### Crystals of space group P3m1 compared by shear modulus and bulk modulus

Values: shear modulus and bulk modulus of 14 crystals of space group P3m1, obtained from GFN1-xTB calculations run in tblite 0.8.0. Unlike the other columns, the mean atomic mass is fixed by the formula.

```
crystal     shear modulus (GPa)  bulk modulus (GPa)  mean atomic mass (u)
NbW2MoS8                  21.90                  58                 67.75
Ga2InAs3                  23.46                  59                 79.84
Ga3InAs4                  25.28                  60                 77.96
NbW3Se2S6                 26.05                  60                 82.89
SiGe3Sn2                  17.99                  64                 80.57
Al3In3AsP5                26.42                  67                 54.60
Ge7Sn                     25.44                  67                 78.39
AlInP2                    29.06                  69                 50.94
Al2GaIn3P6                30.03                  69                 54.50
Si4GeSn                   31.65                  72                 50.61
Al3BAs2P2                 37.08                  82                 37.94
AlB3As2N2                 81.63                 168                 29.66
GaB3P2N2                  91.67                 169                 24.01
AlB3P2N2                  97.96                 173                 18.67
```

Broadly, shear modulus and bulk modulus rise together, so a higher shear modulus usually means a higher bulk modulus. Ga2InAs3 goes against this: its shear modulus is higher than that of SiGe3Sn2 (23.46 GPa against 17.99 GPa), yet its bulk modulus is lower (59 GPa against 64 GPa).

For the 3 crystals that contain nitrogen, the shear modulus averages 90.42 GPa. For the others it averages 26.76 GPa. AlB3P2N2 has the highest shear modulus in the table, 97.96 GPa, and SiGe3Sn2 the lowest, 17.99 GPa.